# Computed density of states near the Fermi level and work function for a set of films that contain niobium

For 16 films that contain niobium, the density of states near the Fermi level and work function listed here were calculated with r2SCAN, using the unnamed plane-wave code. The structures used here had been relaxed beforehand with PBEsol.

| crystal | crystal structure | film | DOS within 0.2 eV of the Fermi level (states/eV per atom) | work function (eV) |
|---|---|---|---|---|
| ZrTiNbN3(11-20) | P3m1 | 6.2 Å | 0.49 | 2.942 |
| Nb5CN4(110) | I4/m | 14.8 Å | 0.37 | 3.111 |
| HfTa2Nb3C3(11-20) | – | 9 Å, Hf at the surface | 0.49 | 3.237 |
| ZrHfTa2NbC5(010) | Imm2 | 9.0 Å | 0.24 | 3.441 |
| HfNbCN(11-20) | R3m | 6.3 Å | 0.40 | 3.509 |
| Zr3NbW2C6(11-20) | – | 9 Å, Nb at the surface | 0.48 | 3.526 |
| Nb2AlN3(100) | C2/m | 14.0 Å | 0.31 | 3.558 |
| Ta2Nb3WC3(11-20) | – | 9 Å, W at the surface | 0.65 | 3.717 |
| Hf2TiNbC4(010) | C2/m | 4.8 Å | 0.44 | 3.741 |
| TiTa2NbO8(010) | Imm2 | 6.9 Å | 0.25 | 3.741 |
| TaNb3N4(100) | Imm2 | 5.9 Å | 0.57 | 3.859 |
| ZrNbN2(11-20) | P-6m2 | 7.6 Å | 0.56 | 3.934 |
| TaNb3C4(11-20) | R-3m | 4.7 Å | 0.53 | 3.960 |
| NbAl2Ni(100) | I-4m2 | 5.7 Å | 0.64 | 4.277 |
| TiNbAl2Ru4(11-20) | R-3m | 4.3 Å | 0.80 | 4.605 |
| NbCo6Ge6(10-11) | P6/mmm | 3.7 Å | 0.74 | 4.747 |

A higher density of states near the Fermi level is, for the most part, accompanied by a larger work function. Against this tendency, ZrTiNbN3(11-20) has a higher density of states near the Fermi level than TiTa2NbO8(010) (0.49 states/eV per atom against 0.25 states/eV per atom) but a smaller work function (2.942 eV against 3.741 eV). Splitting the table, the 3 crystals that contain aluminium average 4.147 eV in work function, and the rest 3.651 eV. The work function ranges from 2.942 eV for ZrTiNbN3(11-20) to 4.747 eV for NbCo6Ge6(10-11).